**Band gaps of crystals that contain indium**

This table contains 12 crystals that contain indium with their band gaps, calculated with LDA in GPAW. Input structures: relaxed with PBEsol. The mean atomic mass is not a calculated result. It follows from the chemical formula. These calculations do not show whether all of these crystals can be made. Some exist only on paper.

| crystal | structure | band gap (eV) | mean atomic mass (u) |
|---|---|---|---|
| AlInAs2 | R3m | 0.381 | 73 |
| InCoNi | P3m1 | 0.000 | 77 |
| Al2GaIn2N5 | C2 | 1.535 | 42 |
| Ba2InSbS5 | Cmc2_1 | 0.985 | 75 |
| AgInTe2 | P3m1 | 0.000 | 119 |
| GaInO3 | Cm | 1.147 | 47 |
| ScGaIn2P4 | P3m1 | 0.816 | 59 |
| AlGaInP3 | Imm2 | 1.359 | 51 |
| In6MoO12 | R-3 | 1.958 | 51 |
| Al3InAs4 | Amm2 | 0.995 | 62 |
| InGaZnO4 | R3m | 1.197 | 45 |
| In4SbAs3 | P-43m | 0.000 | 101 |

The 3 crystals that contain oxygen have a mean band gap of 1.434 eV. For the others, the mean is 0.675 eV. A higher mean atomic mass mostly goes with a smaller band gap. In6MoO12 departs from the tendency relative to InGaZnO4: mean atomic mass 51 u against 45 u, band gap 1.958 eV against 1.197 eV. Its band gap is thus larger although its mean atomic mass is higher.